A survey of mean nearest-neighbour distance, density and Fermi velocity in elemental crystals

The table summarizes PBE+D2 results from Quantum ESPRESSO 7.5 for the mean nearest-neighbour distance, density and Fermi velocity of 11 elemental crystals.

```
crystal        mean nearest-neighbour distance (Å)  density (g/cm³)  mean Fermi velocity (×10⁵ m/s)
Se (Pm-3m)                                    2.80            5.993                          16.278
Ag (P6_3/mmc)                                 2.92           10.186                          13.540
Co (fcc)                                      2.45            9.375                           3.888
Sn (bcc)                                      3.30            7.156                          14.316
Sn (fcc)                                      3.47            6.684                          14.030
Se (C2/m)                                     2.66            5.879                           5.772
Ni (fcc)                                      2.45            9.415                           2.981
Ag (fcc)                                      2.91           10.320                          14.038
Sn (I4_1/amd)                                 3.00            7.301                          12.596
Ru (hcp)                                      2.63           12.610                           6.627
Co (hcp)                                      2.44            9.453                           3.445
```

The mean nearest-neighbour distance spans from 2.44 Å for Co (hcp) up to 3.47 Å for Sn (fcc). There is a general trend for the mean nearest-neighbour distance to be larger where the Fermi velocity is higher. Not every crystal follows this pattern. Compare Se (Pm-3m) and Sn (fcc), whose Fermi velocity values are 16.278 ×10⁵ m/s and 14.030 ×10⁵ m/s, respectively. Although the Fermi velocity of Se (Pm-3m) is higher, its mean nearest-neighbour distance (2.80 Å) is smaller than that of Sn (fcc) (3.47 Å).